Films that contain rubidium: calculated electron affinity, ionisation energy and minimum direct gap

This table records the calculated electron affinity, ionisation energy and minimum direct gap for 9 films that contain rubidium. All calculations were done with PBE in CP2K 2026.2. Structural relaxation had been carried out earlier with PBEsol, and the relaxed structures were used as given.

| crystal | crystal structure | film | electron affinity (eV) | ionisation energy (eV) | minimum direct gap (eV) |
|---|---|---|---|---|---|
| RbYCdAs2(010) | Cmc2_1 | 22.5 Å | 3.05 | 3.44 | 0.4 |
| RbTlO(100) | P4/nmm | 7.6 Å | 2.78 | 3.54 | 1.2 |
| CsRbNiF6(110) | F-43m | 9.2 Å | 5.95 | 7.53 | 1.6 |
| RbNaLi2O2(100) | Pmn2_1 | 3.4 Å | 1.22 | 2.83 | 1.6 |
| Rb2NiF6(110) | Fm-3m | 5.9 Å | 5.85 | 7.75 | 1.9 |
| Rb2CdCl4(100) | I4/mmm | 5.2 Å | 2.79 | 6.45 | 4.0 |
| RbK5Cl6(010) | C2/m | 6.7 Å | 1.59 | 5.66 | 4.1 |
| CsRbTiF6(11-20) | P3m1 | 12.1 Å | 3.21 | 7.73 | 4.5 |
| CsRbCl2(10-10) | P-3m1 | 8.0 Å | 1.71 | 6.24 | 4.6 |

In this set, the electron affinity was largest for CsRbNiF6(110), with 5.95 eV, and smallest for RbNaLi2O2(100), with 1.22 eV. The ionisation energy and the electron affinity mostly rose together: crystals with a higher ionisation energy generally showed a larger electron affinity. Against this tendency, CsRbCl2(10-10) had a higher ionisation energy than RbYCdAs2(010) (6.24 eV against 3.44 eV) but an electron affinity that was smaller (1.71 eV against 3.05 eV).